# Table of calculated mean nearest-neighbour distance and density: crystals that contain lanthanum

The table lists the mean nearest-neighbour distance and density of 11 crystals that contain lanthanum, calculated with PET-OMat-S+D3(BJ) in UPET. We take the mean atomic mass from the formula, not from the calculations.

```
crystal,structure,mean atomic mass (u),mean nearest-neighbour distance (Å),density (g/cm³)
LaLuSe3,Pnma,110,2.789,6.883
SrLaGaO4,I4mm,51,2.113,6.381
RbKLa2Te4,C2/m,114,3.301,4.894
LiLaSb2O7,I-4m2,46,2.044,5.532
La2LuAl3O9,Cmmm,45,2.013,7.167
Na2LaLuS4,C2/m,61,2.749,4.468
La2O3,P6/mmm,65,2.453,4.763
La2Hf2O7,Fd-3m,68,2.152,7.994
LaLuN2,P4/mmm,85,2.504,8.965
LaYV2O8,I-4m2,38,1.845,4.399
La2GeI2,R-3m,121,3.147,5.519
```

The highest density belongs to LaLuN2 (8.965 g/cm³), the lowest to LaYV2O8 (4.399 g/cm³). Sorting by density leaves the mean atomic mass without a recognizable pattern. A close match in density (5.532 g/cm³ for LiLaSb2O7, 5.519 g/cm³ for La2GeI2) comes with a clear difference in mean atomic mass (46 u for LiLaSb2O7, 121 u for La2GeI2).